Values of maximum zone-centre phonon frequency without LO shift, Poisson's ratio and lattice parameter c in crystals of the CdI2 type

For 8 crystals of the CdI2 type, the maximum zone-centre phonon frequency without LO shift, Poisson's ratio and lattice parameter c given below were calculated with PBE using VASP.

| crystal | max. phonon at Γ, no LO shift (cm⁻¹) | Poisson's ratio | c (Å) |
|---|---|---|---|
| Ta2Ag | 143.4 | 0.373 | 2.64 |
| SrSi2 | 401.8 | 0.246 | 5.16 |
| Ag2F | 232.0 | 0.398 | 5.79 |
| Co2Cu | 281.5 | 0.299 | 6.21 |
| Co2Ir | 280.7 | 0.270 | 6.24 |
| Co2Rh | 272.7 | 0.284 | 6.25 |
| Ni2Pd | 255.2 | 0.315 | 6.26 |
| NiRu2 | 243.1 | 0.281 | 6.38 |

The Poisson's ratio ranges from 0.246 for SrSi2 to 0.398 for Ag2F. In most pairs of crystals, the one whose Poisson's ratio is higher has the lower maximum zone-centre phonon frequency without LO shift. One departure from the trend concerns Co2Cu and NiRu2. The Poisson's ratio is 0.299 for Co2Cu and 0.281 for NiRu2, while the maximum zone-centre phonon frequency without LO shift is 281.5 cm⁻¹ and 243.1 cm⁻¹ respectively, so the maximum zone-centre phonon frequency without LO shift of Co2Cu is higher.